## Sulfur vacancies: computed defect formation energy, gap between filled and empty levels, outward shift of the neighbours and maximum shift of a host atom

Listed below are the defect formation energy, gap between filled and empty levels, outward shift of the neighbours and maximum shift of a host atom of 14 sulfur vacancies. The values were calculated with the unnamed plane-wave code at the PBE level.

| crystal | crystal structure | defect | defect formation energy (eV) | gap between filled and empty levels (eV) | mean outward shift of neighbours (Å) | max. shift of a host atom (Å) |
|---|---|---|---|---|---|---|
| W2MoSeS5 | – | S vacancy (site 3 of 5), sheet, cell of 26 atoms | 2.81 | 0.88 | -0.013 | 0.069 |
| Rb2MnS2 | Ibam | S vacancy, cell of 29 atoms | 4.01 | 0.13 | -0.085 | 0.122 |
| PtSn2Se3S3 | – | S vacancy (site 1 of 3), sheet, cell of 26 atoms | 1.64 | 0.27 | 0.094 | 0.204 |
| BaS2 | C2/c | S vacancy, cell of 23 atoms | 0.77 | 1.54 | -0.393 | 0.397 |
| MnS | Cmc2_1 | S vacancy, cell of 31 atoms | 3.74 | 1.10 | -0.405 | 0.445 |
| Zr2TeSeS2 | – | S vacancy (site 2 of 2), sheet, cell of 35 atoms | 3.10 | 0.00 | 0.455 | 0.465 |
| BiSI | Pnma | S vacancy, cell of 23 atoms | 1.27 | 1.56 | -0.134 | 0.493 |
| ZrSnSe2S2 | – | S vacancy, sheet, cell of 35 atoms | 0.34 | 0.00 | 0.466 | 0.522 |
| Zr2Sn2SeS7 | Cm | S vacancy (site 3 of 5), cell of 23 atoms | 0.90 | 0.51 | 0.133 | 0.685 |
| Cu2ZnSnS4 | I-42m | S vacancy, cell of 31 atoms | 1.41 | 0.09 | 0.319 | 0.717 |
| Zn7CdS8 | P3m1 | S vacancy (site 8 of 8), cell of 47 atoms | 3.16 | 1.36 | -0.143 | 0.798 |
| Cd2SeS | Pm | S vacancy (site 4 of 4), cell of 31 atoms | 2.54 | 1.09 | -0.217 | 0.800 |
| ZnCdSeS | P3m1 | S vacancy, cell of 35 atoms | 2.74 | 1.13 | 0.045 | 0.939 |
| Ga2TeS2 | I4_1md | S vacancy, cell of 39 atoms | 2.18 | 1.46 | 0.060 | 1.072 |

A broad inverse correlation between gap between filled and empty levels and outward shift of the neighbours is observed, with a larger gap between filled and empty levels mostly going together with a smaller outward shift of the neighbours. One counterexample is found in the S vacancy in BiSI, whose gap between filled and empty levels is larger than that of the S vacancy in MnS (1.56 eV against 1.10 eV) while its outward shift of the neighbours is larger (-0.134 Å against -0.405 Å). For the 4 crystals that contain tin, the gap between filled and empty levels averages 0.22 eV, against 1.02 eV for all other entries.

All defects are neutral. Their energies are given with respect to exchange of atoms with the pure elements.